Crystals of space group Cm: calculated mean nearest-neighbour distance, effective electron mass and band gap

The following table summarises calculated mean nearest-neighbour distance, effective electron mass and band gap for 10 crystals of space group Cm, obtained with r2SCAN in VASP 6.6.1.

| crystal | mean nearest-neighbour distance (Å) | electron mass (mₑ) | band gap (eV) |
|---|---|---|---|
| AlGaIn4Sb2P4 | 2.4782 | 0.1 | 0.9 |
| ZnCd3Te2Se2 | 2.6150 | 0.1 | 1.0 |
| MgCd2HgTe2S2 | 2.6294 | 0.1 | 0.5 |
| MnCdTe2 | 2.7615 | 0.2 | 1.7 |
| BaAg2GeSeS3 | 2.4548 | 0.2 | 0.9 |
| Mg2Zn5CdO8 | 1.9817 | 0.2 | 1.3 |
| ScAl2Ga3N6 | 1.9270 | 0.3 | 3.2 |
| CaMg2CdS4 | 2.4897 | 0.3 | 3.0 |
| Zr2HfTiO8 | 2.0079 | 1.1 | 3.3 |
| LaY2Al3O9 | 1.8981 | 1.1 | 2.6 |

Of the crystals listed, Zr2HfTiO8 has the largest band gap (3.3 eV), while the smallest band gap belongs to MgCd2HgTe2S2 (0.5 eV). Sorting the crystals by band gap reveals a general tendency for the effective electron mass to be larger where the band gap is larger. A counterexample is provided by ScAl2Ga3N6, whose band gap of 3.2 eV is larger than the 2.6 eV of LaY2Al3O9, while its effective electron mass of 0.3 mₑ is smaller than that of LaY2Al3O9, which is 1.1 mₑ. Averaged over the 3 crystals that contain tellurium, the band gap is 1.1 eV, compared with 2.2 eV for the others.

Some of these crystals exist only on paper, and calculations of this kind do not reveal whether they can be made.